The table below gives the mean nearest-neighbour distance and formation energy of 12 crystals that contain antimony, calculated with LDA in CP2K.

| crystal | structure | mean nearest-neighbour distance (Å) | formation energy (eV/atom) |
|---|---|---|---|
| Al2GaB3Sb6 | P3m1 | 2.38 | 0.2897 |
| Ga7SbAs5P | R3m | 2.43 | −0.2924 |
| Ga2In4Sb3P3 | C2 | 2.49 | −0.1683 |
| NiSb2 | Pnnm | 2.50 | −0.1473 |
| Ga3In2SbAs4 | R3m | 2.51 | −0.1907 |
| AlGa2InSb2As2 | Pm | 2.51 | −0.2086 |
| Al2In2SbAs3 | Amm2 | 2.52 | −0.2722 |
| Al6InSb5P2 | R3m | 2.53 | −0.2254 |
| Ga4InSb5 | R3m | 2.64 | −0.1236 |
| MnSbSe2I | C2/m | 2.65 | −0.4162 |
| Sb2TeSe2 | R3m | 2.90 | −0.2042 |
| Sb2TeSe | P3m1 | 2.93 | −0.1575 |

In terms of mean nearest-neighbour distance, Sb2TeSe (2.93 Å) and Al2GaB3Sb6 (2.38 Å) mark the two ends of the range. No clear relationship between the mean nearest-neighbour distance and the formation energy emerges from this table. Ga4InSb5 and MnSbSe2I have almost the same mean nearest-neighbour distance (2.64 Å and 2.65 Å) but a clearly different formation energy (−0.1236 eV/atom and −0.4162 eV/atom).